Calculations with LDA, performed in VASP, provide the density and mean nearest-neighbour distance of 7 crystals that contain nickel, which are shown in the table. The mean atomic mass is not a result of the calculations. It follows directly from the chemical formula.

\begin{tabular}{lrrrr}
\hline
crystal & structure & density (g/cm³) & mean nearest-neighbour distance (Å) & mean atomic mass (u) \\
\hline
Ni3Sn & P6\_3/mmc & 10.1 & 2.51 & 73.7 \\
ZnNiCu2 & P4/mmm & 9.4 & 2.48 & 62.8 \\
NiIr2Si6 & P-3m1 & 7.8 & 2.38 & 68.0 \\
ZrTiNi2Ge2 & P-4m2 & 7.3 & 2.44 & 67.0 \\
Al4CoNi2Ag & P4/mmm & 6.6 & 2.49 & 49.0 \\
CoNi4Si10 & R-3m & 5.0 & 2.29 & 38.3 \\
Al2Ni & C2/m & 4.8 & 2.45 & 37.6 \\
\hline
\end{tabular}

Among the crystals in the table, Ni3Sn has the highest density, at 10.1 g/cm³, and Al2Ni the lowest, at 4.8 g/cm³. Crystals with a higher mean atomic mass tend to have a higher density as well, although the relation is not strict. A case that does not fit is that of NiIr2Si6 and ZnNiCu2. The mean atomic mass is 68.0 u for NiIr2Si6 and 62.8 u for ZnNiCu2, and the density is 7.8 g/cm³ and 9.4 g/cm³, so the crystal with the higher mean atomic mass here has the lower density. NiIr2Si6 has heavier atoms than ZnNiCu2, yet it is less dense. The reason is the volume per atom, which is 14.41 Å³ for NiIr2Si6 against 11.05 Å³ for ZnNiCu2.